Mean nearest-neighbour distance and elastic constant C44 of crystals that contain phosphorus

The table below lists the mean nearest-neighbour distance and elastic constant C44 of 9 crystals that contain phosphorus, which I calculated with r2SCAN+SOC in the unnamed plane-wave code. Unlike the other columns, the mean atomic mass came from the formula alone. The calculations did not establish that every crystal here can be made. Several are known only on paper.

```
crystal    structure  mean nearest-neighbour distance (Å)  C44 (GPa)  mean atomic mass (u)
Sr3BiP         Pm-3m                               3.1193         16                100.56
In4SbAsP2        R3m                               2.6062         25                 89.74
InP        rock salt                               2.7459         34                 72.90
Al4SbAsP2        R3m                               2.4234         38                 45.82
Ga4SbAsP2        R3m                               2.4108         41                 67.19
Ga7Sb3P4          R3                               2.4262         41                 69.80
In4PN3         P-43m                               2.2383         62                 66.53
Ga4PN3         P-43m                               2.0334        119                 43.99
Al4PN3         P-43m                               1.9916        131                 22.62
```

The mean nearest-neighbour distance and the elastic constant C44 tended to move in opposite directions: where the mean nearest-neighbour distance was larger, the elastic constant C44 was mostly lower. This did not hold for InP compared with In4SbAsP2. With a larger mean nearest-neighbour distance of 2.7459 Å against 2.6062 Å, InP still had a higher elastic constant C44, 34 GPa against 25 GPa. With only one element replaced by the next one down its group, the elastic constant C44 showed no steady trend (Al4SbAsP2 38 GPa, Ga4SbAsP2 41 GPa, In4SbAsP2 25 GPa).